VASP was used with LDA to calculate the lattice parameter a and density of 9 crystals of space group P6/mmm that contain germanium. The table gives the results. The mean atomic mass comes from the formula alone. No calculation is needed for it.

```
crystal    a (Å)  mean atomic mass (u)  density (g/cm³)
TiCo6Ge6  4.9249                 64.40             8.73
LaEuGe4   4.3185                 96.90             7.33
SrGe2     4.3749                 77.63             5.37
EuGe2     4.2811                 99.07             7.73
LaGe2     4.3599                 94.72             6.94
YGe2      4.3046                 78.06             6.36
NiGe      4.9029                 65.66             8.12
ZrCo6Ge6  4.9540                 67.74             9.02
TaCo6Ge6  4.9246                 74.64            10.07
```

The mean atomic mass tends to fall as the lattice parameter a rises. It is mostly lower where the lattice parameter a is larger. LaEuGe4 and YGe2 break the tendency. With 4.3185 Å, the lattice parameter a of LaEuGe4 is larger than the 4.3046 Å of YGe2. Its mean atomic mass, 96.90 u, is higher than the 78.06 u of YGe2.